For 9 point defects in crystals that contain germanium, the outward shift of the neighbours and maximum shift of a host atom were calculated with PBE, using GPAW 26.7.0, and the results are collected in the following table.

| crystal | crystal structure | defect | mean outward shift of neighbours (Å) | max. shift of a host atom (Å) |
|---|---|---|---|---|
| Si6Ge5Sn | P3m1 | Si vacancy (site 4 of 6), cell of 35 atoms | -0.5 | 2.0 |
| Si3Ge | P3m1 | Ge vacancy (next to 1 Ge and 3 Si), cell of 35 atoms | -0.4 | 0.6 |
| SiGe | R-3m | Ge vacancy, cell of 51 atoms | -0.3 | 0.3 |
| Si5Ge | I-4m2 | Si vacancy (site 2 of 3), cell of 29 atoms | -0.3 | 0.3 |
| Ge5Te4S | Cm | Te vacancy (site 3 of 4), cell of 29 atoms | -0.1 | 0.6 |
| TiCoSi2Ge2 | R3m | Si vacancy (10-fold site), cell of 23 atoms | 0.0 | 0.5 |
| LiGeB4 | Pmmm | Li-on-Ge antisite, cell of 24 atoms | 0.0 | 0.1 |
| Si2GeN4 | Cc | Ge vacancy, cell of 27 atoms | 0.0 | 0.1 |
| SiGe3 | R-3m | Ge-on-Si antisite, cell of 32 atoms | 0.0 | 0.0 |

The outward shift of the neighbours and the maximum shift of a host atom tend to move in opposite directions: where the outward shift of the neighbours is larger, the maximum shift of a host atom is usually smaller. The Te vacancy in Ge5Te4S and the Ge vacancy in SiGe form an exception: with outward shift of the neighbours values of -0.1 Å and -0.3 Å, the maximum shift of a host atom of the Te vacancy in Ge5Te4S (0.6 Å) is larger than that of the Ge vacancy in SiGe (0.3 Å).